Films with (100) faces: mean nearest-neighbour distance, surface energy and work function

This table gives calculated values of the mean nearest-neighbour distance, surface energy and work function for 16 films with (100) faces. The calculations were carried out with r2SCAN in the unnamed plane-wave code.

| crystal | crystal structure | film | mean nearest-neighbour distance (Å) | surface energy (J/m²) | work function (eV) |
|---|---|---|---|---|---|
| CsAgF3(100) | I4/mcm | 9.5 Å | 2.2513 | 0.352 | 6.42 |
| InSb(100) | I-4m2 | 9.0 Å | 3.0012 | 0.394 | 4.58 |
| TlCu2Se2(100) | I4/mmm | 5.7 Å | 2.4902 | 0.399 | 5.29 |
| BaAl4(100) | I4/mmm | 13.6 Å | 2.8508 | 0.835 | 3.44 |
| NiAg2Sn(100) | Pmn2_1 | 6.8 Å | 2.7210 | 0.870 | 4.60 |
| LuC2(100) | I4/mmm | 8.8 Å | 1.6593 | 1.426 | 3.29 |
| AlCuAg(100) | I4mm | 11.0 Å | 2.5635 | 1.452 | 4.23 |
| ScZnPd(100) | Cmcm | 8.5 Å | 2.6468 | 1.547 | 3.99 |
| PdSi(100) | Pnma | 5.5 Å | 2.3973 | 1.634 | 5.03 |
| ReGe2(100) | C2/m | 4.0 Å | 2.4963 | 1.728 | 4.61 |
| ThPd2Si2(100) | I4/mmm | 6.3 Å | 2.5539 | 1.754 | 4.12 |
| NbAl5Ni2(100) | I4/mmm | 9.8 Å | 2.4719 | 1.850 | 4.51 |
| TiTaSi4(100) | Amm2 | 8.8 Å | 2.4699 | 1.869 | 4.65 |
| YIr2Si2(100) | I4/mmm | 12.0 Å | 2.4963 | 2.247 | 4.46 |
| Nb8Au(100) | I4/mmm | 4.8 Å | 2.7057 | 2.754 | 3.60 |
| TaNbP2(100) | Imm2 | 5.0 Å | 2.4522 | 2.872 | 4.62 |

The mean nearest-neighbour distance does not follow the surface energy in any evident way here.